## Phosphorus-doped crystals: calculated substitution energy, distance to the site's neighbours and change in volume per atom

We report the substitution energy, distance to the site's neighbours and change in volume per atom of 13 phosphorus-doped crystals. All values were obtained from rev-vdW-DF2 calculations performed with VASP 6.6.1.

| crystal | crystal structure | defect | substitution energy (eV) | mean distance to neighbours (Å) | change in volume (%) |
|---|---|---|---|---|---|
| TaMoSe4 | P-6m2 | P-doped, cell of 24 atoms | 1.2 | 2.42 | -1.121 |
| Sc2Pb2Se5 | P-3m1 | P-doped, cell of 36 atoms | 2.4 | 2.57 | -0.561 |
| TaWS4 | P-6m2 | P-doped, cell of 24 atoms | 2.2 | 2.46 | 0.090 |
| AlGe2SbTe5 | P3m1 | P-doped, cell of 36 atoms | 0.7 | 2.72 | -2.561 |
| ZrHf3Se8 | P2/m | P-doped, cell of 24 atoms | 1.8 | 2.54 | -1.887 |
| WMoTe2SeS | P3m1 | P-doped, cell of 24 atoms | 0.9 | 2.41 | -1.540 |
| WSeS | P-6m2 | P-doped, cell of 24 atoms | 1.6 | 2.44 | -0.819 |
| TiPtTe2Se2 | Pm | P-doped, cell of 24 atoms | 0.9 | 2.45 | -2.996 |
| TiMoTe2S2 | P-6m2 | P-doped, cell of 24 atoms | 1.1 | 2.47 | -1.033 |
| Mo4Te5S3 | P3m1 | P-doped, cell of 36 atoms | 0.1 | 2.46 | -1.707 |
| Ga3InS4 | P3m1 | P-doped, cell of 32 atoms | 1.7 | 2.33 | -0.814 |
| GeBiSbTe4 | R3m | P-doped, cell of 28 atoms | 0.9 | 2.74 | -2.522 |
| GeS | Pnma | P-doped, cell of 32 atoms | 1.7 | 2.44 | -1.132 |

The highest substitution energy in the table, 2.4 eV, belongs to P-doped Sc2Pb2Se5, and the lowest, 0.1 eV, to P-doped Mo4Te5S3. In general, the substitution energy is higher where the change in volume per atom is larger, although the relation is not strict. A counterexample is given by P-doped TiMoTe2S2 and P-doped ZrHf3Se8. With a change in volume per atom of -1.033 %, P-doped TiMoTe2S2 exceeds P-doped ZrHf3Se8 (-1.887 %) in this respect, but its substitution energy, 1.1 eV, is lower than the 1.8 eV found for P-doped ZrHf3Se8. The 6 crystals that contain tellurium have a mean substitution energy of 0.8 eV, compared with 1.8 eV for the remaining entries.

Defect energies are reported for neutral defects, with atoms exchanged against the pure elements.